The following table holds the density and Debye temperature of 9 crystals of space group P3m1. All values come from calculations with PBEsol in VASP 6.6.1.

```
crystal      density (g/cm³)  elastic Debye temperature (K)
Al5InP6                2.839                          458.7
Si5Ge                  2.883                          551.7
Mg3CdO4                4.002                          427.2
AlIn2AsP2              4.441                          312.6
InB2SbP2               4.939                          388.1
ZnCd2SeS2              5.003                          233.0
Zn4SiGeO8              5.316                          358.6
Si2Pb                  5.622                          267.2
BeCd5Te4Se2            5.692                          177.5
```

- The density spans from 2.839 g/cm³ for Al5InP6 to 5.692 g/cm³ for BeCd5Te4Se2.
- The density and the Debye temperature tend to run in opposite directions: where the density is higher, the Debye temperature is usually lower.
- Si5Ge departs from this tendency. Its density is higher than that of Al5InP6 (2.883 g/cm³ against 2.839 g/cm³), but its Debye temperature is higher (551.7 K against 458.7 K).